Calculations with PET-OMAD-S in UPET 0.3.1 were carried out for 9 crystals with the cubic perovskite structure. The table gives the resulting shear modulus and lattice parameter a.

| crystal | shear modulus (GPa) | a (Å) |
|---|---|---|
| CsPbI3 | 6.8 | 6.2429 |
| TlPbI3 | 4.9 | 6.1717 |
| CsSnI3 | 6.9 | 6.1194 |
| TlPbBr3 | 5.7 | 5.8096 |
| KPbCl3 | 8.7 | 5.5985 |
| KHgCl3 | 9.6 | 5.2190 |
| CsCaH3 | 22.1 | 4.5389 |
| BaNbO3 | 91.2 | 4.0796 |
| KMgF3 | 46.0 | 3.9915 |

The shear modulus ranges from 4.9 GPa for TlPbI3 to 91.2 GPa for BaNbO3. The shear modulus and the lattice parameter a tend to move in opposite directions: where the shear modulus is higher, the lattice parameter a is mostly smaller. CsPbI3 and TlPbI3 run against this tendency. CsPbI3 has the higher shear modulus of the two (6.8 GPa against 4.9 GPa), yet its lattice parameter a is larger (6.2429 Å against 6.1717 Å).